**Overview of the calculated ionisation energy and band gap of films with (100) faces**

Calculations with MS2 in GPAW 26.7.0 were carried out for 7 films with (100) faces. The resulting ionisation energy and band gap are summarized in the table. The geometries used here had been obtained beforehand by relaxation with PBE.

```
crystal,crystal structure,film,ionisation energy (eV),band gap (eV)
NaAlGe(100),P4/nmm,4.2 Å,3.25,0.4
Si2Ge(100),C2/m,"11.8 Å, H-capped",4.92,1.4
AlGa2SbAs2(100),I-4m2,4.2 Å,5.12,1.2
Na3PSe4(100),P-42_1c,11.1 Å,5.71,2.0
Al4GaAs2P3(100),Imm2,7.9 Å,5.82,1.7
Ga2AsP(100),Pmn2_1,4.0 Å,5.85,2.1
GaPO4(100),I-4,10.0 Å,8.59,3.4
```

The band gap is largest for GaPO4(100) (3.4 eV) and smallest for NaAlGe(100) (0.4 eV). Crystals with a larger band gap tend to have a higher ionisation energy as well. One deviation is seen for Si2Ge(100) compared with AlGa2SbAs2(100): the band gap is larger for Si2Ge(100) (1.4 eV) than for AlGa2SbAs2(100) (1.2 eV), whereas the ionisation energy of Si2Ge(100) (4.92 eV) is lower than that of AlGa2SbAs2(100) (5.12 eV). When the table is divided into the 4 crystals that contain phosphorus and the others, mean band gaps of 2.3 eV and 1.0 eV are found, respectively.